## Calculated maximum gap near the Fermi level and maximum atomic spin moment for point defects in crystals that contain copper

None of the numbers in this table were measured. They are the maximum gap near the Fermi level and maximum atomic spin moment of 9 point defects in crystals that contain copper, computed with HSE06 in VASP. The atomic positions and cell shapes come from an earlier relaxation with PBEsol, a different method from the one used for the values themselves.

| crystal | crystal structure | defect | max. gap near the Fermi level (eV) | max. spin moment of an atom (μB) |
|---|---|---|---|---|
| CuCrO2 | C2/m | Cr-on-Cu antisite, cell of 32 atoms | 1.74 | 4.1 |
| Cu2O | Pn-3m | Mn-doped, cell of 24 atoms | 1.03 | 4.1 |
| CrCuSnS4 | Imma | Hf-doped, cell of 28 atoms | 0.99 | 3.0 |
| CsCuO | Cmcm | Co-doped, cell of 36 atoms | 2.08 | 1.9 |
| InCuO2 | P6_3/mmc | Pd-doped, cell of 32 atoms | 1.34 | 0.7 |
| La3CuGeSe7 | P6_3 | Sb-doped, cell of 24 atoms | 1.34 | 0.3 |
| ScInCu2O4 | P-3m1 | Zn-doped, −1% biaxial strain in the (0001) plane, cell of 32 atoms | 2.21 | 0.2 |
| SrCu2S2 | I4/mmm | H interstitial, cell of 46 atoms | 0.82 | 0.1 |
| Cs2CuAuO2 | C2/m | Zn-doped, cell of 36 atoms | 1.68 | 0.1 |

In this table, the maximum atomic spin moment and the maximum gap near the Fermi level show no clear relation to each other.